Calculated band gap, mean nearest-neighbour distance and formation energy of crystals that contain scandium

The following table gives calculated values of the band gap, mean nearest-neighbour distance and formation energy for 11 crystals that contain scandium. All calculations were carried out with PBEsol in Quantum ESPRESSO 7.5.

| crystal | structure | band gap (eV) | mean nearest-neighbour distance (Å) | formation energy (eV/atom) |
|---|---|---|---|---|
| ScAlCu2O4 | C2/m | 2.01 | 1.872 | −2.226 |
| ScAlN2 | I4_1/amd | 0.88 | 2.038 | −1.621 |
| YScO3 | R-3c | 3.78 | 2.091 | −3.566 |
| ScBS3 | I-4m2 | 0.00 | 2.170 | −0.977 |
| Sc2BiBrO4 | P4/mmm | 2.22 | 2.170 | −2.470 |
| Sc4GaN5 | I4/m | 0.51 | 2.201 | −1.675 |
| Y2Sc3Al2N7 | R3m | 0.00 | 2.217 | −1.689 |
| Y3Sc2AlN6 | Cm | 0.16 | 2.228 | −1.735 |
| Y2Sc3N5 | Immm | 0.00 | 2.272 | −1.971 |
| BaScGeH | P-6m2 | 0.00 | 2.507 | −0.604 |
| Sc2ZnCd | Heusler | 0.00 | 2.943 | −0.334 |

- The 3 crystals that contain oxygen had a mean band gap of 2.67 eV, the others one of 0.19 eV.
- The band gap and the mean nearest-neighbour distance largely ran against each other: a larger band gap usually came with a smaller mean nearest-neighbour distance.
- This did not hold for Y3Sc2AlN6 and ScBS3. The band gap of Y3Sc2AlN6 was larger (0.16 eV against 0.00 eV), while its mean nearest-neighbour distance was larger (2.228 Å against 2.170 Å).
- The tendency was likewise broken by YScO3 when set beside ScAlCu2O4. Its band gap was larger, 3.78 eV as opposed to 2.01 eV for ScAlCu2O4, while its mean nearest-neighbour distance was larger, 2.091 Å as opposed to 1.872 Å.